Point defects in crystals that contain silicon: maximum atomic spin moment and gap between filled and empty levels

For 10 point defects in crystals that contain silicon we calculated the maximum atomic spin moment and gap between filled and empty levels with PBEsol, using GPAW, and collected the results in the table below.

| crystal | crystal structure | defect | max. spin moment of an atom (μB) | gap between filled and empty levels (eV) |
|---|---|---|---|---|
| TiSi3O8 | Immm | F-doped, cell of 36 atoms | 0.28 | 0.00 |
| SiGeO4 | C222_1 | Al-doped, cell of 24 atoms | 0.11 | 0.07 |
| SiO2 | P4_32_12 | 12.5% B | 0.14 | 0.17 |
| Si4SeN4O | Cm | N vacancy (site 2 of 2), cell of 29 atoms | 0.15 | 0.00 |
| Si2SnO6 | C2 | V-doped, cell of 36 atoms | 0.89 | 0.06 |
| Al2Fe3Si3 | P-1 | Bi-doped, cell of 32 atoms | 0.36 | 0.00 |
| Ge2SiN4 | I-42d | 12.5% In | 0.06 | 0.00 |
| Si7Ge5N16 | P1 | Sb-doped, cell of 28 atoms | 0.19 | 0.08 |
| SiS2 | I-42d | Ni-doped, cell of 24 atoms | 0.77 | 0.32 |
| MgAg2SiS4 | I-4 | Si-on-S antisite, cell of 32 atoms | 0.34 | 0.03 |

V-doped Si2SnO6 has the largest maximum atomic spin moment in the table, at 0.89 μB. The smallest maximum atomic spin moment belongs to Ge2SiN4 with 12.5% In, at 0.06 μB. In this table the maximum atomic spin moment and the gap between filled and empty levels show no clear relation. The mean maximum atomic spin moment is 0.12 μB among the 3 crystals that contain germanium and 0.42 μB among the others.